r2SCAN calculations in VASP 6.6.1 gave the work function, density of states near the Fermi level and surface energy listed here for 13 films with (11-20) faces that contain molybdenum.

\begin{tabular}{lrrrrr}
\hline
crystal & crystal structure & film & work function (eV) & DOS within 0.2 eV of the Fermi level (states/eV per atom) & surface energy (J/m²) \\
\hline
TaMoC2(11-20) & P-6m2 & 4.4 Å & 4.23 & 0.568 & 3.2 \\
TiMoC2(11-20) & R-3m & 6.1 Å & 4.08 & 0.490 & 3.1 \\
V6Mo(11-20) & R-3 & 11.1 Å & 4.15 & 1.431 & 3.1 \\
TaMoCN(11-20) & P-6m2 & 4.4 Å & 4.02 & 0.619 & 2.9 \\
RuMo(11-20) & WC type & 5.5 Å & 4.36 & 1.032 & 2.8 \\
VMoN2(11-20) & P-6m2 & 7.0 Å & 4.43 & 0.532 & 2.8 \\
Mo2O3(11-20) & R-3c & 9.3 Å & 4.04 & 0.250 & 2.1 \\
MoSiC2(11-20) & P3m1 & 9.3 Å & 4.54 & 0.344 & 2.0 \\
Ni2MoSi3(11-20) & R3m & 5.6 Å & 4.54 & 0.698 & 2.0 \\
WMoN2(11-20) & P-6m2 & 8.5 Å & 4.43 & 0.415 & 1.9 \\
HfMoN2(11-20) & P-6m2 & 3.6 Å & 3.09 & 0.554 & 1.6 \\
NaMoO2(11-20) & R-3m & 7.1 Å & 2.45 & 0.214 & 1.3 \\
MoGeO2(11-20) & R-3m & 5.6 Å & 4.29 & 0.264 & 0.9 \\
\hline
\end{tabular}

These data show no clear trend of density of states near the Fermi level with work function. Averaged over the 3 crystals that contain oxygen, the work function is 3.59 eV, against 4.19 eV for the remainder.